Crystals that contain nickel, volume per atom and net spin moment per atom

Here are 13 crystals that contain nickel. Their volume per atom and net spin moment per atom were calculated with PBE+U in VASP 6.6.1. Mean atomic mass comes straight from the formula, not from the calculations.

| crystal | volume per atom (Å³) | mean atomic mass (u) | net moment per atom (μB) |
|---|---|---|---|
| MgCr4NiO8 (Cm) | 10.8 | 29.9 | 0.000 |
| Nb2ZnNi3O9 (P3c1) | 11.1 | 38.1 | 0.000 |
| Ni2Tc2O7 (I4_1/amd) | 11.3 | 38.5 | 0.000 |
| K2NiAgF6 (Fm-3m) | 15.2 | 35.9 | 0.100 |
| Cr2NiP2O10 (P2_1/c) | 11.4 | 25.6 | 0.133 |
| NiAgPbO4 (Imma) | 13.5 | 62.5 | 0.143 |
| HfNb2NiO8 (P2) | 11.9 | 45.9 | 0.167 |
| LaNiO3 (R-3c) | 11.7 | 49.1 | 0.200 |
| Sr2Ni2O5 (Pbam) | 12.9 | 41.4 | 0.222 |
| CaZnNiF6 (P-31c) | 13.3 | 30.9 | 0.222 |
| SrCrNiO4 (Pmmn) | 12.8 | 37.5 | 0.571 |
| Gd2In8Ni (P4/mmm) | 23.9 | 117.4 | 1.308 |
| Gd5NiBi3 (P6_3/mcm) | 27.9 | 163.5 | 4.248 |

Crystals with a larger volume per atom mostly have a larger net spin moment per atom too. K2NiAgF6 and LaNiO3 go against this: K2NiAgF6 has the larger volume per atom (15.2 Å³ vs 11.7 Å³), yet its net spin moment per atom is smaller (0.100 μB vs 0.200 μB). The net spin moment per atom averages 0.160 μB over the 9 crystals that contain oxygen and 1.470 μB over the rest.